Listed below are 16 crystals that contain barium with their volume per atom and maximum atomic spin moment, all calculated with PBE using VASP 6.6.1.

```
crystal               volume per atom (Å³)  max. spin moment of an atom (μB)
KBa4Fe10As10 (I4/m)                  20.22                               1.6
BaCuB2O5 (C2)                        13.68                               0.6
BaYCuAgO5 (P4mm)                     13.97                               0.2
Ba2Ni5Ge4 (C2/m)                     19.37                               0.0
Ba2FeAs2 (Ibam)                      30.05                               2.9
Ba3Mn4Ge16 (I4/mmm)                  21.10                               2.3
Ba2Mg3MnCd4 (P4/nmm)                 28.95                               3.9
BaMn2P2 (I4/mmm)                     18.54                               1.6
Ba3MnSb3 (Cmce)                      38.98                               3.7
BaMnF4 (Cmc2_1)                      16.52                               4.6
Ba2ZrRuO6 (C2/m)                     14.40                               1.4
Ba7V6Al7 (P-3m1)                     27.57                               0.0
BaNiP (P2_13)                        21.42                               0.0
Ba2Co3P4 (Ibam)                      21.57                               0.0
BaFe2P3 (P-1)                        19.94                               2.0
BaTiAl4Au4 (P4mm)                    20.65                               0.7
```

With a volume per atom of 21.10 Å³, Ba3Mn4Ge16 is close to BaNiP at 21.42 Å³. The maximum atomic spin moment of Ba3Mn4Ge16, 2.3 μB, differs clearly from the 0.0 μB of BaNiP. Sorting by the volume per atom gives no clear order in the maximum atomic spin moment. The mean maximum atomic spin moment is 3.2 μB for the 5 crystals that contain manganese and 0.9 μB for the others.